Here you will find 8 crystals of space group Cc together with their Poisson's ratio and effective hole mass. Every value comes from a PBEsol calculation run in the unnamed code.

| crystal | Poisson's ratio | hole mass (mₑ) |
|---|---|---|
| TiGeN2O | 0.300 | 1.8 |
| In2TeS2 | 0.268 | 0.8 |
| AlGaInN3 | 0.280 | 0.5 |
| BeCd2Se3 | 0.325 | 0.3 |
| GaCuSeS | 0.310 | 0.2 |
| GaCuTeS | 0.303 | 0.2 |
| Ga2InAsP2 | 0.260 | 0.1 |
| GaIn2AsP2 | 0.277 | 0.1 |

The Poisson's ratio does not follow the effective hole mass in any obvious pattern within this set. The Poisson's ratio spans from 0.260 for Ga2InAsP2 up to 0.325 for BeCd2Se3. These calculations cover properties, not whether a crystal can be made, and some of the crystals listed are purely hypothetical.